Band gap, electron affinity and surface energy of films that contain sulfur

Here are band gap, electron affinity and surface energy for 13 films that contain sulfur. All values come from PBEsol calculations run in VASP.

<table>
<tr><th>crystal</th><th>crystal structure</th><th>film</th><th>band gap (eV)</th><th>electron affinity (eV)</th><th>surface energy (J/m²)</th></tr>
<tr><td>KCu3S2(100)</td><td>C2/m</td><td>19.8 Å</td><td>0.321</td><td>3.14</td><td>0.53</td></tr>
<tr><td>Hg5TeSe2S2(100)</td><td>Imm2</td><td>8.7 Å</td><td>0.417</td><td>4.73</td><td>0.19</td></tr>
<tr><td>Pb5TeSeS3(11-20)</td><td>R3m</td><td>6.4 Å</td><td>0.556</td><td>3.99</td><td>0.50</td></tr>
<tr><td>AgBi2S3Cl(010)</td><td>P2_1/m</td><td>7.9 Å</td><td>0.963</td><td>4.26</td><td>0.40</td></tr>
<tr><td>Sc2CS(11-20)</td><td>P3m1</td><td>5.6 Å</td><td>1.060</td><td>2.49</td><td>0.95</td></tr>
<tr><td>Pb5SeS4(11-20)</td><td>R-3m</td><td>8.4 Å</td><td>1.193</td><td>3.43</td><td>0.36</td></tr>
<tr><td>Cd2HgSeS2(11-20)</td><td>P3m1</td><td>6.3 Å</td><td>1.319</td><td>4.35</td><td>0.36</td></tr>
<tr><td>Cd4Te2SeS(010)</td><td>Cm</td><td>6.6 Å</td><td>1.470</td><td>4.00</td><td>0.30</td></tr>
<tr><td>Zn3Hg2S5(11-20)</td><td>R3m</td><td>7.8 Å</td><td>1.493</td><td>4.40</td><td>0.29</td></tr>
<tr><td>BaAg2SnS4(010)</td><td>I222</td><td>7.1 Å</td><td>1.621</td><td>4.02</td><td>0.26</td></tr>
<tr><td>Mg3ZnS4(11-20)</td><td>R-3m</td><td>7.3 Å</td><td>1.672</td><td>3.62</td><td>0.83</td></tr>
<tr><td>Zn4TeS3(11-20)</td><td>P3m1</td><td>7.8 Å</td><td>2.013</td><td>3.52</td><td>0.31</td></tr>
<tr><td>MgZn3CdS5(11-20)</td><td>R3m</td><td>3.9 Å</td><td>2.736</td><td>3.55</td><td>0.40</td></tr>
</table>

The surface energy of Sc2CS(11-20) is highest in the table at 0.95 J/m², while that of Hg5TeSe2S2(100) is lowest at 0.19 J/m². There is a general tendency for a higher surface energy to come with a smaller electron affinity. Not every pair follows it. For Pb5TeSeS3(11-20) the surface energy is 0.50 J/m² and for Pb5SeS4(11-20) it is 0.36 J/m², but the electron affinity of Pb5TeSeS3(11-20) (3.99 eV) is larger than that of Pb5SeS4(11-20) (3.43 eV). Likewise for AgBi2S3Cl(010) and Zn4TeS3(11-20): with 0.40 J/m² against 0.31 J/m², AgBi2S3Cl(010) has the higher surface energy, yet AgBi2S3Cl(010) is the one whose electron affinity is larger (4.26 eV vs. 3.52 eV).